**Calculated density of states near the Fermi level, substitution energy, change in volume per atom and distance to the site's neighbours for point defects in crystals that contain tungsten**

Below, the density of states near the Fermi level, substitution energy, change in volume per atom and distance to the site's neighbours are listed for 16 point defects in crystals that contain tungsten. These values were obtained from calculations with HSE06 in the unnamed code.

| crystal | crystal structure | defect | DOS within 0.4 eV of the Fermi level (states/eV per atom) | substitution energy (eV) | change in volume (%) | mean distance to neighbours (Å) |
|---|---|---|---|---|---|---|
| Rh2WO6 | P4_2/mnm | Cr-doped, cell of 36 atoms | 0.0 | 2.8 | -1.626 | 1.936 |
| W2C | P-31m | Cr-doped, cell of 27 atoms | 0.4 | 1.2 | -1.115 | 1.994 |
| WB2 | P6_3/mmc | V-doped, cell of 48 atoms | 0.2 | -1.4 | -0.637 | 2.293 |
| Ir3W | P6_3/mmc | Ru-doped, cell of 24 atoms | 0.4 | -0.1 | -0.221 | 2.709 |
| Ta4Ru3W | I4/mmm | Nb-doped, cell of 32 atoms | 0.6 | 0.3 | -0.005 | 2.749 |
| Al2WMo5 | P-4m2 | Ti-doped, cell of 32 atoms | 0.3 | -0.7 | 0.000 | 2.863 |
| Rh3W | P6_3/mmc | Ta-doped, cell of 24 atoms | 0.5 | -1.7 | 0.455 | 2.715 |
| Nb4WMo3 | P4/mmm | Ta-doped, cell of 32 atoms | 0.6 | 0.3 | 0.492 | 2.812 |
| Ta15W | Pm-3m | Zr-doped, cell of 32 atoms | 1.1 | 0.6 | 0.765 | 2.955 |
| NbWSi2C4 | P3m1 | B-doped, cell of 32 atoms | 0.2 | 0.5 | 0.884 | 2.093 |
| W | bcc | Y-doped, cell of 32 atoms | 0.3 | 2.5 | 1.406 | 2.822 |
| Ni4W | I4/m | Pt-doped, cell of 30 atoms | 0.5 | -0.6 | 1.631 | 2.583 |
| WSi2 | I4/mmm | Sb-doped, cell of 48 atoms | 0.2 | 8.2 | 2.408 | 2.758 |
| Nb2WSi3C6 | P3m1 | As-doped, cell of 48 atoms | 0.2 | 2.1 | 2.769 | 2.225 |
| W2B | I4/mcm | Ga-doped, cell of 24 atoms | 0.4 | 2.6 | 3.031 | 2.475 |
| WN | WC type | La-doped, cell of 36 atoms | 0.2 | -1.9 | 8.341 | 2.460 |

When the crystals are compared by density of states near the Fermi level and by substitution energy, no clear connection between the two is found. The mean substitution energy is 3.6 eV among the 3 crystals that contain silicon and 0.3 eV among the others. The highest substitution energy in the table is found for Sb-doped WSi2 (8.2 eV), and the lowest for La-doped WN (-1.9 eV). All defects are neutral, and the energies given are for atoms exchanged with the pure elements.